The table below lists the density, mean nearest-neighbour distance and formation energy of 17 crystals that contain oxygen, calculated with SevenNet-l3i5+D3(BJ) in SevenNet 0.13.0. The mean atomic mass requires no calculation. It is obtained from the formula of each crystal.

| crystal | structure | density (g/cm³) | mean nearest-neighbour distance (Å) | mean atomic mass (u) | formation energy (eV/atom) |
|---|---|---|---|---|---|
| LaBiS2O | P4/nmm | 6.36 | 2.5228 | 85.6 | −1.89 |
| SrZrO3 | P4mm | 5.15 | 2.1874 | 45.4 | −3.28 |
| Si3SnO8 | Pmm2 | 5.09 | 1.8060 | 27.6 | −2.34 |
| Ca2TaGaO6 | I4/m | 6.06 | 2.0689 | 42.7 | −2.83 |
| LaTaSiGeO8 | I-4m2 | 6.19 | 1.7900 | 45.7 | −2.63 |
| GaInO3 | R3 | 6.77 | 2.0142 | 46.5 | −1.74 |
| La2YAlO6 | P4/mmm | 6.08 | 2.1104 | 49.0 | −3.15 |
| Na2La2Sn3O10 | I4/mmm | 5.77 | 2.0981 | 49.4 | −2.21 |
| LaNbO4 | P-4m2 | 6.57 | 2.1866 | 49.3 | −2.82 |
| ScTi2TaO8 | I-4 | 6.03 | 1.8917 | 37.5 | −3.08 |
| MgZnO2 | R-3m | 5.24 | 2.1169 | 30.4 | −2.10 |
| Sr2HfSnO6 | P4/mcc | 6.94 | 2.1791 | 56.8 | −2.93 |
| MgSiO3 | C2/c | 3.07 | 1.7039 | 20.1 | −2.88 |
| Si3SnO8 | C2/m | 5.17 | 1.8058 | 27.6 | −2.39 |
| BaSr3O8 | Immm | 4.95 | 1.8679 | 44.0 | −1.97 |
| TiSiO4 | Cmmm | 4.23 | 1.8256 | 23.3 | −2.85 |
| TiGe3O8 | Immm | 5.55 | 1.9026 | 32.8 | −2.03 |

The density ranges from 3.07 g/cm³ for MgSiO3 to 6.94 g/cm³ for Sr2HfSnO6. The mean atomic mass and the density tend to increase together: crystals with a higher mean atomic mass mostly show a higher density. The tendency does not hold for Na2La2Sn3O10 and LaTaSiGeO8. The mean atomic mass is 49.4 u for Na2La2Sn3O10 and 45.7 u for LaTaSiGeO8, but the density of Na2La2Sn3O10, 5.77 g/cm³, is lower than the 6.19 g/cm³ of LaTaSiGeO8. The volume per atom of Na2La2Sn3O10 is 14.21 Å³, compared with 12.27 Å³ for LaTaSiGeO8. This alone explains why Na2La2Sn3O10 is the less dense of the two despite its heavier atoms, since density is obtained by dividing the mean atomic mass by the volume per atom. The same irregularity appears for BaSr3O8 relative to MgZnO2. Here BaSr3O8 has the higher mean atomic mass of the two, with 44.0 u against 30.4 u, and yet its density is lower, amounting to 4.95 g/cm³ as against 5.24 g/cm³ for MgZnO2. Despite having heavier atoms, BaSr3O8 is less dense than MgZnO2. Density being the ratio of mean atomic mass to volume per atom, the explanation lies in the volumes: each atom of BaSr3O8 takes up 14.77 Å³, while each atom of MgZnO2 takes up 9.64 Å³.